# Results: formation energy and volume per atom of crystals of space group C2/m that contain oxygen

The table below lists the formation energy and volume per atom of 12 crystals of space group C2/m that contain oxygen, all calculated with SevenNet-0+D3(BJ) in SevenNet.

```
crystal     formation energy (eV/atom)  volume per atom (Å³)
LaY5Nb2O14                       −3.38                  13.4
Sc2Si2O7                         −3.27                  11.6
TiO2                             −3.10                  12.0
Sr2TaGaO6                        −2.89                  12.4
Sr2ZrSnO6                        −2.89                  13.8
Sr2TaInO6                        −2.81                  13.6
Si3SnO8                          −2.42                   8.9
ScAl2Cu3O6                       −2.20                  10.8
Nb4Cu2O11                        −2.08                  14.1
Ga2O3                            −1.96                  10.8
AlGaCu2O4                        −1.75                  10.5
YCu3Bi2O6                        −1.39                  16.6
```

Of all the entries, YCu3Bi2O6 comes out with the largest volume per atom (16.6 Å³) and Si3SnO8 with the smallest volume per atom (8.9 Å³). Knowing the formation energy of a crystal in this table tells one little about its volume per atom.